Below are 8 crystals that contain selenium with their mean nearest-neighbour distance, minimum direct gap and density, as calculated in VASP with PBEsol. Keep in mind that the mean atomic mass is worked out from the formula alone.

```
crystal	mean nearest-neighbour distance (Å)	minimum direct gap (eV)	density (g/cm³)	mean atomic mass (u)
CsAuSe (Cmcm)	2.82	1.861	6.40	136.28
Cd2PbSeS2 (P3m1)	2.61	1.315	5.57	95.85
Mg3Pb3Se2S4 (Cm)	2.71	1.184	6.00	81.72
Rb2GeSe3 (C2/m)	2.70	1.530	3.92	80.08
Sr4Se3S (R-3m)	3.06	2.597	4.43	77.43
NaGaSe2 (I4/mcm)	2.62	1.663	4.65	62.66
Ba2SrSeO6 (R-3)	2.10	2.663	6.14	53.72
Cd3Se3O10 (P2_1)	1.80	3.161	5.31	45.88
```

On the whole, the mean atomic mass and the minimum direct gap move in opposite directions: a higher mean atomic mass tends to come with a smaller minimum direct gap. CsAuSe and Mg3Pb3Se2S4 do not follow this. The mean atomic mass of CsAuSe is higher (136.28 u versus 81.72 u), but its minimum direct gap of 1.861 eV is larger than the 1.184 eV of Mg3Pb3Se2S4.